**Crystals that contain arsenic compared by volume per atom, density and density of states near the Fermi level**

Calculated with PBEsol in VASP, the volume per atom, density and density of states near the Fermi level of 7 crystals that contain arsenic are collected in the table below. Unlike the other columns, the mean atomic mass is taken from the formula rather than calculated.

```
crystal            mean atomic mass (u)  volume per atom (Å³)  density (g/cm³)  DOS within 0.2 eV of the Fermi level (states/eV per atom)
Ta2Nb3As5 (R-3m)                  101.5                17.716              9.5                                                       0.79
NaPbAs (P4/nmm)                   101.7                29.628              5.7                                                       0.34
GaAsN2 (P-4m2)                     43.2                12.891              5.6                                                       0.23
GaIn2SbAs2 (P3m1)                  95.2                28.489              5.5                                                       0.07
Al5AsP2N2 (I-4m2)                  30.0                16.110              3.1                                                       0.06
AlIn2Sb2As (F222)                  95.8                23.982              6.6                                                       0.41
TaAs (NiAs type)                  127.9                16.978             12.5                                                       0.29
```

Crystals with a higher density mostly have a higher density of states near the Fermi level as well, though not in every case. Compare TaAs with AlIn2Sb2As. The density of TaAs is higher (12.5 g/cm³ against 6.6 g/cm³), yet its density of states near the Fermi level (0.29 states/eV per atom) is lower than that of AlIn2Sb2As (0.41 states/eV per atom). The highest density of states near the Fermi level in the table belongs to Ta2Nb3As5 (0.79 states/eV per atom), the lowest to Al5AsP2N2 (0.06 states/eV per atom).